### Computed values for crystals that contain silver: formation energy, mean nearest-neighbour distance and density

With r2SCAN in VASP, the formation energy, mean nearest-neighbour distance and density were calculated for 8 crystals that contain silver. The results are listed in the table.

| crystal | structure | formation energy (eV/atom) | mean nearest-neighbour distance (Å) | density (g/cm³) |
|---|---|---|---|---|
| Ba2SrCaAg4Bi4 | C2/m | -0.736 | 3.0650 | 7.5 |
| ZnAg3 | P6_3/mmc | -0.007 | 2.8309 | 9.8 |
| InCuAgAu | Pmm2 | -0.007 | 2.7988 | 11.7 |
| La3AgSnS7 | P6_3 | -1.771 | 2.5457 | 5.0 |
| Mg4GaInAg2S8 | Amm2 | -1.130 | 2.4070 | 3.4 |
| Sc2CuAgS4 | P222_1 | -1.318 | 2.4021 | 3.6 |
| LiAgO | P4/mmm | -1.031 | 2.0748 | 6.1 |
| NaNb2AgO6 | R3 | -2.463 | 1.9946 | 5.6 |

At the top of the range in mean nearest-neighbour distance stands Ba2SrCaAg4Bi4, with 3.0650 Å. At the bottom stands NaNb2AgO6, with 1.9946 Å. In most cases, a higher formation energy goes with a larger mean nearest-neighbour distance. Exceptions may occur. LiAgO is an exception. Its formation energy is higher than that of La3AgSnS7 (-1.031 eV/atom against -1.771 eV/atom). Yet its mean nearest-neighbour distance, 2.0748 Å, is smaller than that of La3AgSnS7, 2.5457 Å.